Using MACE 0.3.16 with MACE-MPA-0, I calculated the density and volume per atom of 10 crystals of space group I4mm that contain nitrogen, as listed below. Unlike the other columns, the mean atomic mass came from the formula alone.

| crystal | mean atomic mass (u) | density (g/cm³) | volume per atom (Å³) |
|---|---|---|---|
| ZrHfTaN3 | 82.11 | 11.7 | 11.7 |
| ZrHfNbN3 | 67.44 | 9.6 | 11.7 |
| HfNbCrN3 | 60.90 | 9.4 | 10.7 |
| ZrHfVN3 | 60.45 | 9.0 | 11.1 |
| ZrTi3TaN5 | 48.58 | 7.7 | 10.5 |
| TiNb2CN2 | 45.62 | 7.1 | 10.6 |
| Y2AlGa2N5 | 41.43 | 5.7 | 12.2 |
| ZrTi3NbN5 | 39.78 | 6.3 | 10.5 |
| ZrTi3CrN5 | 35.69 | 5.9 | 10.1 |
| Sc2AlGa2N5 | 32.64 | 5.2 | 10.4 |

- Of all the crystals in the table, Y2AlGa2N5 came out with the largest volume per atom, 12.2 Å³, while ZrTi3CrN5 came out with the smallest volume per atom, 10.1 Å³.
- Crystals with a higher mean atomic mass mostly had a larger volume per atom as well.
- This did not hold for HfNbCrN3 compared with Y2AlGa2N5. With a higher mean atomic mass of 60.90 u against 41.43 u, HfNbCrN3 still had a smaller volume per atom, 10.7 Å³ against 12.2 Å³.
- For the 4 crystals that contain titanium, the volume per atom averaged 10.4 Å³, compared with 11.3 Å³ for the remaining ones.